We ran PBE calculations in GPAW 26.7.0 with local orbitals for 8 films with (11-20) faces. The table shows the resulting minimum direct gap, electron affinity and ionisation energy. Before these calculations, all structures had been relaxed with PBEsol.

| crystal | crystal structure | film | minimum direct gap (eV) | electron affinity (eV) | ionisation energy (eV) |
|---|---|---|---|---|---|
| ZnBeS2(11-20) | R3m | 7.2 Å | 3.46 | 2.867 | 6.3 |
| LiTaO3(11-20) | R3c | 5.1 Å | 3.79 | 2.462 | 6.3 |
| GaAlN2(11-20) | P3m1 | 9.4 Å | 2.37 | 3.461 | 5.8 |
| HgS(11-20) | wurtzite | 8.3 Å | 1.01 | 4.698 | 5.7 |
| Cd2TeSe(11-20) | P3m1 | 6.7 Å | 1.80 | 3.765 | 5.6 |
| Al2GaP3(11-20) | P3m1 | 5.8 Å | 0.54 | 5.054 | 5.5 |
| Cd2AsI(11-20) | R3m | 4.5 Å | 2.43 | 3.163 | 5.4 |
| CdPbTe2(11-20) | R-3m | 8.8 Å | 1.09 | 4.037 | 4.6 |

The minimum direct gap ranges from 0.54 eV for Al2GaP3(11-20) to 3.79 eV for LiTaO3(11-20). If the rows are sorted upward by minimum direct gap, the electron affinity column comes out sorted downward.